### Single layers: mean nearest-neighbour distance and effective hole mass

Calculations with PBE in Quantum ESPRESSO provided the mean nearest-neighbour distance and effective hole mass of 13 single layers, which are summarized in the table below.

| crystal | mean nearest-neighbour distance (Å) | hole mass (mₑ) |
|---|---|---|
| SiPS3 | 2.133 | 0.7 |
| WMoO6 | 1.784 | 1.2 |
| MoSe2 | 2.541 | 0.6 |
| GaInTe2 | 2.682 | 2.4 |
| HgBr2 | 2.681 | 1.2 |
| MnSb2Te2Se2 | 2.843 | 0.4 |
| PbS | 2.819 | 0.3 |
| Bi2Te2Se | 3.079 | 0.7 |
| B2PN | 1.563 | 0.3 |
| HfTiS4 | 2.467 | 0.2 |
| Bi2Te3 | 3.121 | 0.6 |
| Bi2S3 | 2.797 | 1.0 |
| Sc2TeSeS | 2.660 | 0.2 |

The mean nearest-neighbour distance does not follow the effective hole mass in any evident way for this set of crystals.